## Crystals of space group P6_3/mmc that contain boron: volume per atom, formation energy and density

Below are 8 crystals of space group P6_3/mmc that contain boron. The volume per atom, formation energy and density in the table come from PBEsol calculations run in VASP. Unlike the other columns, the mean atomic mass comes from the formula, not from the calculations.

```
crystal  volume per atom (Å³)  formation energy (eV/atom)  density (g/cm³)  mean atomic mass (u)
Ti2SnB                 15.578                       -0.56            6.003                  56.3
InGeB                  17.991                        0.42            6.100                  66.1
Zr2InB                 19.207                       -0.46            6.659                  77.0
Nb2BP                  13.818                       -0.91            6.838                  56.9
CdB                    14.820                        0.56            6.904                  61.6
AgSnB                  17.546                        0.78            7.489                  79.1
Ru2B3                   9.236                       -0.37            8.435                  46.9
AuSiB                  13.677                        0.46            9.546                  78.6
```

The extremes of the volume per atom are Zr2InB at 19.207 Å³ and Ru2B3 at 9.236 Å³. The density and the volume per atom tend to move in opposite directions in this table.

Zr2InB and Ti2SnB go against this: the density of Zr2InB is higher (6.659 g/cm³ against 6.003 g/cm³), yet its volume per atom is larger (19.207 Å³ against 15.578 Å³). Zr2InB is denser than Ti2SnB even though it has the larger volume per atom. The reason is the mean atomic mass: 77.0 u for Zr2InB against 56.3 u for Ti2SnB. Density is mean atomic mass divided by volume per atom, so the heavier atoms more than make up for the extra volume. The comparison of AgSnB with Nb2BP likewise goes against the trend. The density of AgSnB is higher (7.489 g/cm³ vs. 6.838 g/cm³), yet the volume per atom of AgSnB is larger (17.546 Å³ vs. 13.818 Å³). The larger volume per atom of AgSnB would lower its density, but its mean atomic mass is 79.1 u against 56.9 u for Nb2BP. Density is the ratio of the two quantities, and the mass difference outweighs the volume difference.